### Calculated density of states near the Fermi level and maximum shift of a host atom: gallium vacancies

Here we have 15 gallium vacancies, and for each one the table lists the density of states near the Fermi level and maximum shift of a host atom, all calculated with PBE in GPAW.

```json
[
  {"crystal": "Nb3Ga", "crystal structure": "Pm-3n", "defect": "Ga vacancy, cell of 31 atoms", "DOS within 0.4 eV of the Fermi level (states/eV per atom)": 1.30, "max. shift of a host atom (Å)": 0.015},
  {"crystal": "GaRu", "crystal structure": "CsCl type", "defect": "Ga vacancy, cell of 31 atoms", "DOS within 0.4 eV of the Fermi level (states/eV per atom)": 0.95, "max. shift of a host atom (Å)": 0.059},
  {"crystal": "Hf5Ga3", "crystal structure": "P6_3/mcm", "defect": "Ga vacancy, cell of 31 atoms", "DOS within 0.4 eV of the Fermi level (states/eV per atom)": 0.83, "max. shift of a host atom (Å)": 0.130},
  {"crystal": "YGa2", "crystal structure": "P6/mmm", "defect": "Ga vacancy, cell of 23 atoms", "DOS within 0.4 eV of the Fermi level (states/eV per atom)": 0.55, "max. shift of a host atom (Å)": 0.282},
  {"crystal": "GaAs", "crystal structure": "NiAs type", "defect": "Ga vacancy, cell of 35 atoms", "DOS within 0.4 eV of the Fermi level (states/eV per atom)": 0.52, "max. shift of a host atom (Å)": 0.278},
  {"crystal": "HfTiGa4", "crystal structure": "I-4m2", "defect": "Ga vacancy (next to 6 Ga, 4 Hf and 2 Ti), cell of 23 atoms", "DOS within 0.4 eV of the Fermi level (states/eV per atom)": 0.44, "max. shift of a host atom (Å)": 0.158},
  {"crystal": "Ga2FeSe4", "crystal structure": "P-42m", "defect": "Ga vacancy, cell of 27 atoms", "DOS within 0.4 eV of the Fermi level (states/eV per atom)": 0.41, "max. shift of a host atom (Å)": 0.197},
  {"crystal": "YGa5Co", "crystal structure": "P4/mmm", "defect": "Ga vacancy (12-fold site), cell of 27 atoms", "DOS within 0.4 eV of the Fermi level (states/eV per atom)": 0.39, "max. shift of a host atom (Å)": 0.056},
  {"crystal": "TaNbGa6", "crystal structure": "C2/m", "defect": "Ga vacancy (next to 8 Ga, 3 Nb and 1 Ta), cell of 23 atoms", "DOS within 0.4 eV of the Fermi level (states/eV per atom)": 0.32, "max. shift of a host atom (Å)": 0.193},
  {"crystal": "Ga", "crystal structure": "Cmce", "defect": "Ga vacancy, cell of 31 atoms", "DOS within 0.4 eV of the Fermi level (states/eV per atom)": 0.32, "max. shift of a host atom (Å)": 0.831},
  {"crystal": "CaGa2", "crystal structure": "P6_3/mmc", "defect": "Ga vacancy, cell of 23 atoms", "DOS within 0.4 eV of the Fermi level (states/eV per atom)": 0.31, "max. shift of a host atom (Å)": 0.369},
  {"crystal": "GaInSbAs", "crystal structure": "R3m", "defect": "Ga vacancy, cell of 27 atoms", "DOS within 0.4 eV of the Fermi level (states/eV per atom)": 0.31, "max. shift of a host atom (Å)": 0.627},
  {"crystal": "Ga4C", "crystal structure": "R-3m", "defect": "Ga vacancy (4-fold site), cell of 29 atoms", "DOS within 0.4 eV of the Fermi level (states/eV per atom)": 0.30, "max. shift of a host atom (Å)": 0.424},
  {"crystal": "GaBBi2", "crystal structure": "P3m1", "defect": "Ga vacancy, cell of 35 atoms", "DOS within 0.4 eV of the Fermi level (states/eV per atom)": 0.22, "max. shift of a host atom (Å)": 0.425},
  {"crystal": "SrGa2H2", "crystal structure": "P-3m1", "defect": "Ga vacancy, cell of 29 atoms", "DOS within 0.4 eV of the Fermi level (states/eV per atom)": 0.17, "max. shift of a host atom (Å)": 0.445}
]
```

Nothing in the table has a density of states near the Fermi level above that of the Ga vacancy in Nb3Ga, 1.30 states/eV per atom, or below that of the Ga vacancy in SrGa2H2, 0.17 states/eV per atom. Most of the time, the crystal with the larger maximum shift of a host atom is the one with the lower density of states near the Fermi level. Take the Ga vacancy in YGa2 and the Ga vacancy in YGa5Co, though. The maximum shift of a host atom of the Ga vacancy in YGa2 is larger, 0.282 Å to 0.056 Å, but its density of states near the Fermi level, at 0.55 states/eV per atom, is higher than the 0.39 states/eV per atom of the Ga vacancy in YGa5Co.